We look at 7 crystals of space group P4/mmm. The table gives their bulk modulus and lattice parameter a. The values were calculated in VASP with PW91. The mean atomic mass needs no calculation of the crystal. The formula is enough.

| crystal | bulk modulus (GPa) | a (Å) | mean atomic mass (u) |
|---|---|---|---|
| SnPbTe2 | 41 | 4.59 | 145 |
| SnPbSe2 | 50 | 4.34 | 121 |
| Mg2AsH | 60 | 4.24 | 31 |
| PbSnS2 | 56 | 4.19 | 98 |
| NaBi | 30 | 3.45 | 116 |
| LiBi | 35 | 3.40 | 108 |
| ScInN2 | 179 | 3.25 | 47 |

The bulk modulus ranges from 30 GPa for NaBi to 179 GPa for ScInN2. Crystals with a higher bulk modulus mostly have a lower mean atomic mass. SnPbTe2 has a higher bulk modulus than NaBi (41 GPa against 30 GPa). Yet its mean atomic mass is higher: 145 u against 116 u.